**Results for crystals that contain aluminium: minimum direct gap, static permittivity, minimum optical phonon frequency and refractive index**

Calculations with r2SCAN in the unnamed plane-wave code yield the minimum direct gap, static permittivity, minimum optical phonon frequency and refractive index of 7 crystals that contain aluminium, which the table collects.

| crystal | structure | minimum direct gap (eV) | static relative permittivity | min. optical phonon at Γ (cm⁻¹) | long-wavelength refractive index |
|---|---|---|---|---|---|
| AlAg2BS4 | I-4 | 2.74 | 8.5 | 37.35 | 2.461 |
| AlGaIn2AsP3 | Pmm2 | 1.47 | 12.0 | 67.86 | 3.060 |
| Al5In3N8 | Pm | 2.06 | 9.7 | 82.42 | 2.273 |
| Al2GaB3N6 | P3m1 | 4.22 | 10.2 | 110.15 | 2.180 |
| GaAlN2 | R-3m | 3.58 | 28.9 | 201.76 | 2.402 |
| NaAlO2 | R-3m | 5.91 | 7.9 | 208.40 | 1.669 |
| MgAl2O4 | spinel | 6.21 | 7.9 | 265.79 | 1.704 |

Crystals with a higher refractive index tend to have a smaller minimum direct gap, though not without exception. Compare AlAg2BS4 and Al5In3N8: the first has the higher refractive index, 2.461 against 2.273, but its minimum direct gap is larger, 2.74 eV against 2.06 eV.

The mean refractive index is 2.547 for the 3 crystals that contain gallium and 2.027 for the others. Of the crystals in the table, AlGaIn2AsP3 has the highest refractive index, 3.060, and NaAlO2 the lowest refractive index, 1.669.

Some of these crystals exist only on paper, and calculations of this kind do not reveal which of them can be made.